**Data on net spin moment per atom and density of states at the Fermi level for crystals of four elements**

Using VASP at the LDA level, we calculated the net spin moment per atom and density of states at the Fermi level of 6 crystals of four elements. The table summarizes the results. Before the calculations, each crystal structure was relaxed with PBE. The column of mean atomic mass is derived from the formula alone.

```
crystal             net moment per atom (μB)  mean atomic mass (u)  DOS at the Fermi level (states/eV per atom)
RbBaFe4As4 (Cmmm)                      0.000                  74.6                                         0.89
CsRbFe4As4 (Cmmm)                      0.258                  74.1                                         0.99
TiRuPb2O6 (Fm-3m)                      0.000                  65.9                                         0.59
Ba2TiRuO6 (Fm-3m)                      0.186                  52.0                                         0.39
La2AlRuO6 (P4/mmm)                     0.000                  50.2                                         0.42
RbYCr2O6 (P4/mmm)                      0.400                  37.4                                         0.41
```

- A higher mean atomic mass mostly goes with a higher density of states at the Fermi level.
- Compared with CsRbFe4As4, RbBaFe4As4 has a higher mean atomic mass, 74.6 u against 74.1 u, and nevertheless a lower density of states at the Fermi level, 0.89 states/eV per atom against 0.99 states/eV per atom.
- A mean density of states at the Fermi level of 0.76 states/eV per atom is found for the 3 crystals that contain rubidium, against 0.47 states/eV per atom for all others.
- At the extremes of density of states at the Fermi level lie CsRbFe4As4, with 0.99 states/eV per atom, and Ba2TiRuO6, with 0.39 states/eV per atom.